The table below gives the maximum atomic spin moments of 8 crystals that contain oxygen, which I calculated with PBEsol in FLEUR. I did not calculate the mean atomic mass. It follows from the chemical formula.

```
crystal                   max. spin moment of an atom (μB)  mean atomic mass (u)
LaSc2FeO6 (I-42m)                                    3.928                  38.1
MnZnO2 (P3m1)                                        4.159                  38.1
MnFeO3 (R3c)                                         3.607                  31.8
LaCeO3 (P3m1)                                        0.809                  65.4
Ca3MnO4 (C2/m)                                       4.400                  29.9
YCrO3 (cubic perovskite)                             2.360                  37.8
Na2NiO2 (I4/mmm)                                     1.256                  27.3
CoNi5O6 (P-3m1)                                      2.360                  37.4
```

At the top end of maximum atomic spin moment is Ca3MnO4 with 4.400 μB. At the bottom end is LaCeO3 with 0.809 μB. There is no evident tendency linking mean atomic mass and maximum atomic spin moment among these entries.